Films that contain selenium and their calculated band gap and ionisation energy

This table holds calculated values of the band gap and ionisation energy for 15 films that contain selenium, obtained with LDA in VASP. For the structures, we rely on a prior relaxation with PBE.

```
crystal	crystal structure	film	band gap (eV)	ionisation energy (eV)
HgCdSe2(11-20)	P3m1	4.4 Å	1.630	5.95
Cd4SeS3(010)	Cm	10.6 Å	1.437	6.18
BeSe(11-20)	wurtzite	7.3 Å	3.094	6.41
Pb2SeS(110)	P4/mmm	6.1 Å	1.325	4.74
BiSeCl(001)	Pnma	11.7 Å	1.531	6.27
LiGaSe2(11-20)	R3m	4.1 Å	2.447	6.48
Sn2Sb2Se5(010)	Cm	8.9 Å	0.193	4.95
Al2SeS(100)	Pmn2_1	11.2 Å	1.143	5.45
Zn2CdSe2S(010)	Cm	6.1 Å	1.683	5.99
Bi2Sb2Te3Se3(010)	Cm	8.4 Å	0.807	5.17
SnPbSe2(11-20)	R-3m	8.7 Å	0.795	4.82
Pb3SeS2(11-20)	P-3m1	8.6 Å	1.211	4.94
GeSe2(110)	I-42d	15.0 Å	1.326	6.31
Cd3SeS2(11-20)	P3m1	4.3 Å	1.918	6.15
MgZnSe2(10-10)	P6_3mc	3.6 Å	2.295	6.20
```

The ionisation energy ranges from 4.74 eV for Pb2SeS(110) to 6.48 eV for LiGaSe2(11-20). Where the band gap is larger, the ionisation energy is mostly higher too. Zn2CdSe2S(010) and GeSe2(110) go against this tendency: Zn2CdSe2S(010) has the larger band gap (1.683 eV against 1.326 eV), yet its ionisation energy is lower (5.99 eV against 6.31 eV).